### Volume per atom, density and formation energy for a set of crystals with the rock-salt structure

The table below gives the volume per atom, density and formation energy of 11 crystals with the rock-salt structure, calculated with optB86b-vdW in VASP 6.6.1. The mean atomic mass is simply derived from the formula and is not a calculated result.

| crystal | volume per atom (Å³) | density (g/cm³) | mean atomic mass (u) | formation energy (eV/atom) |
|---|---|---|---|---|
| SnSb | 29.113 | 6.858 | 120.23 | -0.04 |
| ZrTe | 24.958 | 7.279 | 109.41 | -0.53 |
| ZnTe | 23.486 | 6.822 | 96.49 | -0.18 |
| ZrGe | 20.373 | 6.678 | 81.93 | -0.79 |
| HfGe | 19.872 | 10.492 | 125.56 | -0.62 |
| NbGe | 18.154 | 7.571 | 82.77 | -0.12 |
| NiSi | 13.186 | 5.464 | 43.39 | 0.01 |
| ZrC | 12.944 | 6.622 | 51.62 | -0.99 |
| HfC | 12.411 | 12.744 | 95.25 | -1.08 |
| TiC | 10.071 | 4.936 | 29.94 | -0.95 |
| VC | 8.884 | 5.883 | 31.48 | -0.53 |

Of the crystals in the table, SnSb has the largest volume per atom, at 29.113 Å³, and VC has the smallest volume per atom, at 8.884 Å³. Crystals with a larger volume per atom tend, on the whole, to have a higher mean atomic mass as well.

An exception can be seen in ZrTe, whose volume per atom (24.958 Å³) is larger than that of HfGe (19.872 Å³), while its mean atomic mass (109.41 u) is lower than that of HfGe (125.56 u). Of the crystals in the table, 4 contain carbon. Their mean volume per atom is 11.078 Å³, while that of the others is 21.306 Å³. Down the group, the volume per atom does not change monotonically, as the series TiC 10.071 Å³, ZrC 12.944 Å³, HfC 12.411 Å³ shows.